## Calculated work function and density of states near the Fermi level of films with (110) faces

We consider 15 films with (110) faces. Their work function and density of states near the Fermi level were calculated at the WC level with Quantum ESPRESSO 7.5 and are listed in the table. The calculations start from structures that had been relaxed with PBE.

```
crystal         crystal structure                     film  work function (eV)  DOS within 0.2 eV of the Fermi level (states/eV per atom)
AlRu(110)                       –  11 Å, Al at the surface                4.81                                                      0.995
Fe2CoPd(110)               P4/mmm                    7.8 Å                4.74                                                      0.855
Mo(110)                         –   9 Å, Mo at the surface                4.72                                                      0.969
MnFeNi2(110)                 Pmmm                    8.3 Å                4.69                                                      0.722
WMo6(110)                    C2/m                    8.7 Å                4.41                                                      0.941
Ta2V3B5(110)                    –   8 Å, Ta at the surface                4.40                                                      0.608
VB(110)                         –    8 Å, V at the surface                4.38                                                      0.767
MgPd(110)               CsCl type                   11.3 Å                4.17                                                      0.405
HfPdBi(110)                  I4mm                   14.3 Å                4.05                                                      0.717
TaC(110)                        –  10 Å, Ta at the surface                4.04                                                      0.378
In3Pb2Te5(110)                  –  11 Å, Pb at the surface                4.04                                                      0.371
Al4W(110)                    I4/m                   13.9 Å                4.03                                                      0.584
LiMg2Ag(110)              Heusler                    9.4 Å                3.90                                                      0.436
LaPtGe(110)                I4_1md                    6.1 Å                3.57                                                      0.716
HfTiCN(110)                P4/mmm                    4.4 Å                2.93                                                      0.333
```

A larger work function is mostly accompanied by a higher density of states near the Fermi level in this set, though not in every case. An example that departs from the trend is MgPd(110). Its work function of 4.17 eV lies above the 3.57 eV of LaPtGe(110), yet its density of states near the Fermi level is lower: 0.405 states/eV per atom against 0.716 states/eV per atom.